For 7 crystals of space group Cm that contain arsenic, the band gap and effective hole mass were calculated with PBEsol in Quantum ESPRESSO. The results are given in the following table. The mean atomic mass is included for reference. It is determined by the formula, not by the calculations.

| crystal | mean atomic mass (u) | band gap (eV) | hole mass (mₑ) |
|---|---|---|---|
| Al3GaSb3As | 73.9 | 0.37 | 0.124 |
| AlGa3SbAs3 | 72.8 | 0.30 | 0.073 |
| Ga5SbAs2P2 | 68.2 | 0.49 | 0.104 |
| LiAsSe2 | 60.0 | 0.37 | 0.253 |
| Al4SbAs3 | 56.8 | 0.94 | 0.222 |
| Al3Ga2As3P2 | 50.7 | 1.34 | 0.222 |
| Al3B3AsN5 | 21.5 | 1.10 | 0.574 |

The mean atomic mass tends to decrease as the band gap increases. Crystals whose band gap is larger mostly show a lower mean atomic mass. One exception is Al3GaSb3As, compared with AlGa3SbAs3. Although the band gap of Al3GaSb3As is larger (0.37 eV against 0.30 eV), its mean atomic mass (73.9 u) is higher than that of AlGa3SbAs3 (72.8 u). At 1.34 eV, the band gap of Al3Ga2As3P2 is the largest in this set. That of AlGa3SbAs3, at 0.30 eV, is the smallest.

Calculated with PBEsol, band gaps usually come out smaller than in measurement.